Calculated outward shift of the neighbours and maximum gap near the Fermi level of point defects in crystals that contain selenium

Calculated values of the outward shift of the neighbours and maximum gap near the Fermi level are given below for 10 point defects in crystals that contain selenium. They were obtained with PBE+D3(BJ), using VASP 6.6.1.

| crystal | crystal structure | defect | mean outward shift of neighbours (Å) | max. gap near the Fermi level (eV) |
|---|---|---|---|---|
| Hf3Se2S4 | P3m1 | Se-on-S antisite (site 3 of 4), cell of 36 atoms | 0.031 | 0.40 |
| Bi2Te2Se | R3m | Te-on-Se antisite, cell of 35 atoms | 0.077 | 0.34 |
| MoSeS | P3m1 | S vacancy (site 2 of 4), cell of 35 atoms | 0.004 | 0.23 |
| WMoTeSe3 | P3m1 | Mo-on-W antisite (next to 6 Se), cell of 36 atoms | -0.002 | 0.63 |
| Sn2Se3S | P3m1 | S-on-Sn antisite (next to 6 Se), cell of 24 atoms | -0.102 | 0.60 |
| WMoSeS3 | P3m1 | S-on-Se antisite, cell of 24 atoms | -0.020 | 0.79 |
| In4TeSe2S | R3m | Se-on-Te antisite, cell of 32 atoms | -0.047 | 0.27 |
| BiSb3Te3Se3 | R3m | Te vacancy (site 3 of 3), cell of 29 atoms | -0.155 | 0.24 |
| Bi2Sb2Se3S3 | R3m | Sb-on-S antisite (site 2 of 3), cell of 30 atoms | 0.043 | 0.25 |
| SnSeS | P3m1 | S-on-Sn antisite, +0.8% biaxial strain in the (0001) plane, cell of 27 atoms | -0.037 | 0.80 |

Within this set of crystals, the outward shift of the neighbours shows no evident dependence on the maximum gap near the Fermi level. Among the crystals listed, the Te-on-Se antisite in Bi2Te2Se has the largest outward shift of the neighbours, at 0.077 Å, whereas the smallest outward shift of the neighbours, -0.155 Å, belongs to the Te vacancy in BiSb3Te3Se3.